## Minimum optical phonon frequency and density for a set of crystals that contain calcium

Calculated values of minimum optical phonon frequency and density are reported here for 14 crystals that contain calcium. All calculations used MACE-MPA-0 as implemented in MACE.

| crystal | structure | min. optical phonon at Γ (cm⁻¹) | density (g/cm³) |
|---|---|---|---|
| Ca2FeMoBi4 | P-4m2 | -92.4 | 8.3 |
| CaZr3Pb2O9 | Amm2 | -56.8 | 6.4 |
| BaCa2Bi2 | Cmc2_1 | 42.7 | 5.5 |
| Ca3HfMoO7 | I4mm | -120.2 | 5.1 |
| CaHf2ZnO6 | P4/mmm | -170.7 | 6.8 |
| Ca2HfSnO6 | P4/mmm | -148.7 | 5.8 |
| Ca2ZrTiO6 | Fm-3m | -223.9 | 4.0 |
| SrCaTaFeO6 | F-43m | -188.5 | 6.0 |
| CaNi2Se4 | spinel | 40.3 | 5.0 |
| Sr2CaWO6 | Pmmn | -159.6 | 5.5 |
| Ca2SO | Pmma | -57.3 | 2.9 |
| Ca2NbPbO6 | P4/mmm | -209.9 | 5.3 |
| BaCaSO | Cmcm | -85.1 | 3.9 |
| Ca2TaSnO6 | P4/mmm | -146.1 | 5.9 |

Ca2FeMoBi4 has the highest density, at 8.3 g/cm³. Ca2SO has the lowest, at 2.9 g/cm³. In this table, minimum optical phonon frequency and density appear unrelated. CaZr3Pb2O9 and Ca2SO have nearly the same minimum optical phonon frequency (-56.8 cm⁻¹ and -57.3 cm⁻¹) but clearly different densities (6.4 g/cm³ and 2.9 g/cm³).

Where the phonon table gives a negative frequency, the frequency is imaginary, and the structure in this form is not stable.